### Crystals of two elements and their elastic constant C12 and minimum optical phonon frequency

Set out below are the elastic constant C12 and minimum optical phonon frequency of 8 crystals of two elements. Every value was calculated with the unnamed code, using PBEsol.

\begin{tabular}{lrrr}
\hline
crystal & structure & C12 (GPa) & min. optical phonon at Γ (cm⁻¹) \\
\hline
TaW2 & I4/mmm & 187 & 162 \\
Ni8W & I4/mmm & 116 & 152 \\
TaPd3 & I4/mmm & 214 & 128 \\
ZrO2 & P4\_2/nmc & 224 & 115 \\
TiCu & R-3m & 113 & 112 \\
SnO2 & rutile & 161 & 104 \\
YGa2 & P6/mmm & 54 & 35 \\
In2O & Pn-3m & 48 & -92 \\
\hline
\end{tabular}

In most cases, the crystal with the higher minimum optical phonon frequency of a given pair is also the one with the higher elastic constant C12. Compare TaW2 with ZrO2. With 162 cm⁻¹ against 115 cm⁻¹, TaW2 has a higher minimum optical phonon frequency, yet its elastic constant C12 of 187 GPa is lower than the 224 GPa of ZrO2. Negative entries in the table of phonon frequencies are to be read as imaginary frequencies. Their presence shows that the structure, as given, is not stable.